A table of Fermi velocity and density of states near the Fermi level for crystals of space group Immm

This table gives calculated Fermi velocity and density of states near the Fermi level for 18 crystals of space group Immm. The calculations used PBE and were run in GPAW 26.7.0. No calculation was needed for the mean atomic mass. It is fixed by each formula.

| crystal | mean atomic mass (u) | mean Fermi velocity (×10⁵ m/s) | DOS within 0.2 eV of the Fermi level (states/eV per atom) |
|---|---|---|---|
| Pt2Os | 193.5 | 3.422 | 1.366 |
| AgAuBi2 | 180.7 | 7.527 | 0.468 |
| Pt2Mo | 162.0 | 4.999 | 0.655 |
| CdAg2 | 109.4 | 12.994 | 0.301 |
| Cu2Pt | 107.4 | 6.398 | 0.419 |
| ZrWGe2 | 105.1 | 5.809 | 0.520 |
| ZrTaGe2 | 104.4 | 5.930 | 0.455 |
| ZrHfGe2 | 103.7 | 4.953 | 0.400 |
| AgRu3 | 102.8 | 2.751 | 1.262 |
| TiRu3 | 87.8 | 3.372 | 0.998 |
| AlRu3 | 82.5 | 3.095 | 0.964 |
| AlMo3 | 78.7 | 3.659 | 0.775 |
| ZrNiGe2 | 73.8 | 4.144 | 0.567 |
| Co2Rh | 73.6 | 2.931 | 1.356 |
| TiVGe2 | 61.0 | 3.917 | 0.614 |
| AlCo3 | 50.9 | 2.839 | 0.974 |
| Al2Cu | 39.2 | 10.565 | 0.356 |
| Al2Ni | 37.6 | 7.700 | 0.265 |

CdAg2 has the highest Fermi velocity in the table, at 12.994 ×10⁵ m/s. AgRu3 has the lowest Fermi velocity, at 2.751 ×10⁵ m/s. The density of states near the Fermi level mostly goes down as the Fermi velocity goes up. The tendency does not hold for Pt2Os and AlCo3. With 3.422 ×10⁵ m/s, Pt2Os has a higher Fermi velocity than AlCo3 (2.839 ×10⁵ m/s), while its density of states near the Fermi level, 1.366 states/eV per atom, is higher than that of AlCo3 (0.974 states/eV per atom).